# Distance to the site's neighbours and substitution energy of point defects in crystals that contain antimony

Here are 10 point defects in crystals that contain antimony with their distance to the site's neighbours and substitution energy. The values were calculated with PBEsol, using VASP.

| crystal | crystal structure | defect | mean distance to neighbours (Å) | substitution energy (eV) |
|---|---|---|---|---|
| Al2Ga2SbAs3 | C2 | Si-doped, cell of 32 atoms | 2.422 | 1.4 |
| Al2GaSb3 | P3m1 | P-doped, cell of 24 atoms | 2.446 | -0.2 |
| CaCuSb | P6_3/mmc | Se-doped, cell of 24 atoms | 2.499 | -0.2 |
| Cs3Sb2Cl9 | P321 | As-doped, cell of 28 atoms | 2.507 | 0.6 |
| CuAuSb2 | P-3m1 | Ag-doped, cell of 36 atoms | 2.811 | 0.3 |
| AlGa3Sb2As2 | P-4m2 | Pb-doped, cell of 32 atoms | 2.875 | 1.2 |
| In2SbP | R3m | Te-doped, cell of 28 atoms | 2.880 | -0.1 |
| RuSb2 | Pnnm | Bi-doped, cell of 24 atoms | 2.906 | 0.6 |
| AlGa2In2Sb5 | Imm2 | Pb-doped, cell of 30 atoms | 2.943 | 1.0 |
| GeSb2Te4 | R-3m | Bi-doped, cell of 28 atoms | 3.137 | 0.0 |

Knowing the distance to the site's neighbours of a crystal here tells you little about its substitution energy. The distance to the site's neighbours is almost identical for Si-doped Al2Ga2SbAs3 and P-doped Al2GaSb3, at 2.422 Å and 2.446 Å. Their substitution energy is not: 1.4 eV for Si-doped Al2Ga2SbAs3 and -0.2 eV for P-doped Al2GaSb3. We treat the defects as neutral, and the energies assume atoms are exchanged with the pure elements.